Here are 7 crystals of space group I4/mmm that contain molybdenum, with their mean nearest-neighbour distance and density as calculated with EAM using LAMMPS. Of all the numbers in the table, only the mean atomic mass is fixed by the formula instead of calculated.

```json
[
  {"crystal": "Ta2Mo", "mean atomic mass (u)": 153, "mean nearest-neighbour distance (Å)": 2.798, "density (g/cm³)": 14.79},
  {"crystal": "W4Mo3", "mean atomic mass (u)": 146, "mean nearest-neighbour distance (Å)": 2.741, "density (g/cm³)": 15.27},
  {"crystal": "W3Mo2", "mean atomic mass (u)": 149, "mean nearest-neighbour distance (Å)": 2.737, "density (g/cm³)": 15.60},
  {"crystal": "W2Mo", "mean atomic mass (u)": 155, "mean nearest-neighbour distance (Å)": 2.741, "density (g/cm³)": 16.15},
  {"crystal": "W5Mo2", "mean atomic mass (u)": 159, "mean nearest-neighbour distance (Å)": 2.740, "density (g/cm³)": 16.60},
  {"crystal": "W4Mo", "mean atomic mass (u)": 166, "mean nearest-neighbour distance (Å)": 2.741, "density (g/cm³)": 17.39},
  {"crystal": "Pt3Mo", "mean atomic mass (u)": 170, "mean nearest-neighbour distance (Å)": 2.788, "density (g/cm³)": 18.42}
]
```

By and large, the higher the mean atomic mass, the higher the density. Ta2Mo and W4Mo3 go against this tendency. Ta2Mo has the higher mean atomic mass (153 u against 146 u), yet its density is lower than that of W4Mo3: 14.79 g/cm³ compared with 15.27 g/cm³. Heavier atoms would normally mean higher density, but Ta2Mo is less dense than W4Mo3 because its atoms take up more room, 17.1 Å³ each against 15.9 Å³. Pt3Mo tops the list for density with 18.42 g/cm³, while Ta2Mo comes last with 14.79 g/cm³.